# Computed elastic constant C44, elastic constant C11 and Debye temperature of selected crystals of space group P3m1

For 13 crystals of space group P3m1, the elastic constant C44, elastic constant C11 and Debye temperature were calculated in UPET 0.3.1 with PET-OMat-S. The results are tabulated here.

| crystal | C44 (GPa) | C11 (GPa) | elastic Debye temperature (K) |
|---|---|---|---|
| Ag2RhIr | 36 | 292 | 280.52 |
| ZnCd3SeS3 | 17 | 78 | 227.41 |
| Ag2AuSb | 5 | 88 | 88.49 |
| Mg4Te2SeS | 12 | 59 | 221.22 |
| Cd2HgSe2S | 14 | 71 | 177.00 |
| HfTiMoN3 | 166 | 324 | 455.54 |
| TiWN | 92 | 408 | 456.59 |
| CoCu4O5 | 14 | 152 | 275.66 |
| Zn2Hg2TeS3 | 15 | 63 | 181.39 |
| CrW3CN3 | 122 | 604 | 546.61 |
| Al3Bi2As | 24 | 82 | 236.34 |
| Cd6Te3Se2S | 12 | 62 | 170.79 |
| HfNbMo2C2 | 69 | 382 | 420.33 |

Where the Debye temperature is higher, the elastic constant C11 is usually higher too. Mg4Te2SeS runs against this: its Debye temperature is higher than that of Ag2AuSb (221.22 K against 88.49 K), yet its elastic constant C11 is lower (59 GPa against 88 GPa). CrW3CN3 has the highest elastic constant C11 in the table (604 GPa), and Mg4Te2SeS has the lowest elastic constant C11 (59 GPa).